We start from a table of 8 films with (11-20) faces. For each one it gives the surface energy, maximum atomic spin moment, mean nearest-neighbour distance and work function, as calculated with PBE in GPAW.

| crystal | crystal structure | film | surface energy (J/m²) | max. spin moment of an atom (μB) | mean nearest-neighbour distance (Å) | work function (eV) |
|---|---|---|---|---|---|---|
| TiInAs2(11-20) | P3m1 | 8.4 Å | 0.22 | 0.2 | 2.577 | 4.693 |
| CoAg(11-20) | WC type | 6.8 Å | 1.01 | 1.9 | 2.495 | 4.310 |
| MnB2(11-20) | P6/mmm | 7.5 Å | 2.25 | 2.4 | 1.876 | 5.484 |
| CrAgSe2(11-20) | R3m | 7.5 Å | 0.45 | 2.9 | 2.478 | 4.834 |
| FePd(11-20) | R-3m | 6.8 Å | 1.68 | 3.0 | 2.583 | 4.397 |
| MnBi(11-20) | NiAs type | 8.6 Å | 0.73 | 3.6 | 2.820 | 4.154 |
| MnTe(11-20) | NiAs type | 4.2 Å | 0.20 | 3.9 | 2.763 | 4.781 |
| MnCrTe2(11-20) | R3m | 6.6 Å | 0.32 | 4.0 | 2.656 | 4.709 |

As a rule, the maximum atomic spin moment and the mean nearest-neighbour distance rise together here, although the rule need not hold for every pair. A case that runs against it is MnB2(11-20), whose maximum atomic spin moment of 2.4 μB exceeds the 0.2 μB of TiInAs2(11-20), while its mean nearest-neighbour distance of 1.876 Å is smaller than the value for TiInAs2(11-20), 2.577 Å.